### A table of minimum direct gaps for crystals that contain sulfur

Here are the minimum direct gaps I calculated for 14 crystals that contain sulfur, using LDA as implemented in GPAW 26.7.0. The crystal structures themselves had been relaxed beforehand with PBE. The column with the mean atomic mass needs no calculation, as it is fixed by the formula.

| crystal | structure | mean atomic mass (u) | minimum direct gap (eV) |
|---|---|---|---|
| Pb6SeS5 | P-3m1 | 124 | 0.30 |
| HfZnTl2S4 | C2/m | 98 | 1.24 |
| ZnS | P6_3mc | 49 | 1.81 |
| Mg2SeS | P3m1 | 40 | 2.41 |
| ScAgTeS | P1 | 78 | 1.20 |
| InPS4 | I-4 | 46 | 2.25 |
| SnS2 | Fd-3m | 61 | 1.06 |
| Bi2TeS2 | I4_1md | 122 | 1.32 |
| Zr4SN4O | Cm | 47 | 1.95 |
| Ge4SN4O | Cm | 39 | 2.29 |
| Al4Te2SeS | Pm | 59 | 1.45 |
| Ge4Te2SeS | C2/m | 82 | 0.27 |
| LiZrCuS3 | Cmcm | 43 | 0.44 |
| Zn3Te2S | I-4m2 | 81 | 0.75 |

The minimum direct gap tends to move opposite to the mean atomic mass, in the sense that crystals whose mean atomic mass is higher mostly have a smaller minimum direct gap. Bi2TeS2 and LiZrCuS3 go against the trend. With a mean atomic mass of 122 u, Bi2TeS2 lies above LiZrCuS3 at 43 u, while its minimum direct gap is larger, at 1.32 eV against 0.44 eV. The largest minimum direct gap belongs to Mg2SeS and the smallest minimum direct gap belongs to Ge4Te2SeS, with values of 2.41 eV and 0.27 eV.